**Table of elastic constant C11, longitudinal speed of sound and Poisson's ratio for crystals that contain germanium**

We calculated the elastic constant C11, longitudinal speed of sound and Poisson's ratio of 12 crystals that contain germanium with PET-OMat-S as implemented in UPET, and the values are collected in the table.

```
crystal        structure  C11 (GPa)  longitudinal speed of sound (km/s)  Poisson's ratio
Cu2HgGeTe4         I-42m         62                               3.314             0.32
Ge6SnPb             P3m1         72                               3.407             0.34
Ge3TeSeS            P3m1         79                               3.400             0.26
CaMgGe      half-Heusler         83                               4.863             0.22
LaInGe             P-6m2         86                               3.594             0.33
Ge4SnSe3S2          R-3m         92                               4.270             0.26
CaY2Ge2           P4/mbm        106                               4.801             0.25
AlGeP               P3m1        141                               6.364             0.24
SiGe               P-6m2        146                               6.101             0.21
SiGe            wurtzite        147                               6.078             0.21
CdNi4Ge            P-6m2        218                               4.556             0.42
SiGe5N8            F-43m        378                               8.644             0.19
```

The elastic constant C11 was highest for SiGe5N8 (378 GPa) and lowest for Cu2HgGeTe4 (62 GPa). When the crystals were compared pairwise, the one with the higher elastic constant C11 usually also had the higher longitudinal speed of sound. For CdNi4Ge and AlGeP, the relation was reversed: CdNi4Ge had the higher elastic constant C11 (218 GPa, compared with 141 GPa), yet its longitudinal speed of sound (4.556 km/s) was lower than that of AlGeP (6.364 km/s). An additional deviation was observed between Ge4SnSe3S2 and CaMgGe. Compared with CaMgGe, Ge4SnSe3S2 showed a higher elastic constant C11 (92 GPa against 83 GPa), while its longitudinal speed of sound was lower (4.270 km/s against 4.863 km/s).

The calculations say nothing about whether each of these crystals can be prepared. Some have only been proposed in theory.